Crystals that contain titanium: formation energy, maximum zone-centre phonon frequency without LO shift and mean nearest-neighbour distance

The following table gives formation energy, maximum zone-centre phonon frequency without LO shift and mean nearest-neighbour distance for each of 9 crystals that contain titanium, as calculated at the MACE-MPA-0 level in MACE.

<table>
<tr><th>crystal</th><th>formation energy (eV/atom)</th><th>max. phonon at Γ, no LO shift (cm⁻¹)</th><th>mean nearest-neighbour distance (Å)</th></tr>
<tr><td>ZrHfTiO6 (P3m1)</td><td>-3.3377</td><td>632</td><td>2.1283</td></tr>
<tr><td>TiMnAsP (P3m1)</td><td>-0.6745</td><td>289</td><td>2.4474</td></tr>
<tr><td>TiSiGeO6 (P2)</td><td>-2.6256</td><td>1011</td><td>1.6892</td></tr>
<tr><td>LuTiAl2O6 (P4/mmm)</td><td>-2.8397</td><td>842</td><td>1.9743</td></tr>
<tr><td>Ca3Ti2SnO9 (Cm)</td><td>-2.9270</td><td>789</td><td>1.9901</td></tr>
<tr><td>Ti3MoCN3 (Amm2)</td><td>-1.2379</td><td>608</td><td>2.0923</td></tr>
<tr><td>TiWN (P3m1)</td><td>-0.8102</td><td>370</td><td>2.1026</td></tr>
<tr><td>TiSi2GeO8 (P3m1)</td><td>-2.6536</td><td>1121</td><td>1.6733</td></tr>
<tr><td>TiSnPbC (Pmm2)</td><td>0.8344</td><td>485</td><td>2.3595</td></tr>
</table>

At the upper end of the maximum zone-centre phonon frequency without LO shift column stands TiSi2GeO8 with 1121 cm⁻¹. At the lower end stands TiMnAsP with 289 cm⁻¹. There is a general tendency for the maximum zone-centre phonon frequency without LO shift to be lower in crystals whose mean nearest-neighbour distance is larger. An exception is found in ZrHfTiO6 and Ti3MoCN3. The mean nearest-neighbour distance is 2.1283 Å for ZrHfTiO6 and 2.0923 Å for Ti3MoCN3, so ZrHfTiO6 has the larger mean nearest-neighbour distance, while its maximum zone-centre phonon frequency without LO shift, 632 cm⁻¹, is higher than that of Ti3MoCN3, 608 cm⁻¹. The 5 crystals that contain oxygen have a mean maximum zone-centre phonon frequency without LO shift of 879 cm⁻¹, the others one of 438 cm⁻¹.